### Maximum zone-centre phonon frequency without LO shift, minimum optical phonon frequency, bulk modulus and elastic constant C11 of crystals of space group R-3m

Here we give the maximum zone-centre phonon frequency without LO shift, minimum optical phonon frequency, bulk modulus and elastic constant C11 for 11 crystals of space group R-3m. These are calculated values, obtained with PET-OMat-S in UPET.

```
crystal     max. phonon at Γ, no LO shift (cm⁻¹)  min. optical phonon at Γ (cm⁻¹)  bulk modulus (GPa)  C11 (GPa)
Co4Rh                                     259.97                            81.61              176.00        348
CuPTe2                                    260.72                           −43.96               68.12        112
Mg6BiAs3                                  316.07                           −60.73               42.24         77
Al2In2CoAu                                334.57                            77.61               70.99        117
AlCoNi2                                   351.24                           103.88              168.23        273
TiPtSi4                                   362.18                            76.18              121.09        164
Zr4VN5                                    520.53                           102.97              237.81        390
Li3Fe3PtO8                                576.09                            99.27              100.74        246
Zr4HfC2N3                                 582.54                            84.74              230.34        428
Zr5SiN8                                   781.16                          −117.87              193.51        354
NaN3                                     2235.52                           120.35               24.42         34
```

Of all the crystals in the table, Zr4HfC2N3 has the highest elastic constant C11 (428 GPa) and NaN3 has the lowest elastic constant C11 (34 GPa). Where the bulk modulus is higher, the elastic constant C11 is usually higher too.

The rule does not hold for every pair. Although TiPtSi4 has the higher bulk modulus (121.09 GPa, compared with 100.74 GPa for Li3Fe3PtO8), its elastic constant C11 of 164 GPa is lower than the 246 GPa of Li3Fe3PtO8. Averaged over the 3 crystals that contain zirconium, the elastic constant C11 is 391 GPa. For the remaining crystals the mean is 171 GPa.

Some frequencies in the table are listed as negative. By convention, these are imaginary frequencies, and they show that the structure, as given, is not stable.